This table gives the Poisson's ratio, volume per atom and density of 12 crystals of four elements. The values are results of calculations with GFN1-xTB in tblite. The mean atomic mass is not a result of the calculations. It follows directly from the formula.

```
crystal            mean atomic mass (u)  Poisson's ratio  volume per atom (Å³)  density (g/cm³)
Ga3SbAs2P2 (Cm)                      68            0.286                  22.0              5.1
Ga2InAsP2 (P3m1)                     65            0.294                  23.7              4.6
AlGaIn6P8 (Pm)                       65            0.323                  25.2              4.3
Al2Ga5As6P (R3m)                     63            0.273                  23.1              4.5
AlGa5As4P2 (Pmm2)                    61            0.272                  23.1              4.4
Al3Ga3As5P (P3m1)                    58            0.285                  22.6              4.3
AlGaIn2P4 (Cm)                       56            0.305                  23.9              3.9
ZrNbMo4S12 (Cm)                      53            0.313                  17.8              4.9
Al5InAs4P2 (Pmm2)                    51            0.332                  22.2              3.8
Al3Ga2InP6 (P31m)                    43            0.284                  22.4              3.2
Al4AsP2N (Pm)                        32            0.308                  19.2              2.8
ZrSi4GeN8 (Pm)                       28            0.329                  12.0              3.8
```

On the whole, the density is higher where the mean atomic mass is higher. This is a tendency, not a law. Compare AlGaIn6P8 and ZrNbMo4S12. The mean atomic mass of AlGaIn6P8 is higher, at 65 u against 53 u. Yet its density is lower: 4.3 g/cm³ against 4.9 g/cm³. Why is AlGaIn6P8 less dense than ZrNbMo4S12, when its atoms are heavier? The answer lies in the volume per atom, 25.2 Å³ for AlGaIn6P8 and 17.8 Å³ for ZrNbMo4S12. Density is mean atomic mass divided by this volume.

Whether all of these crystals can be made is not shown by such calculations. Some of them are purely theoretical.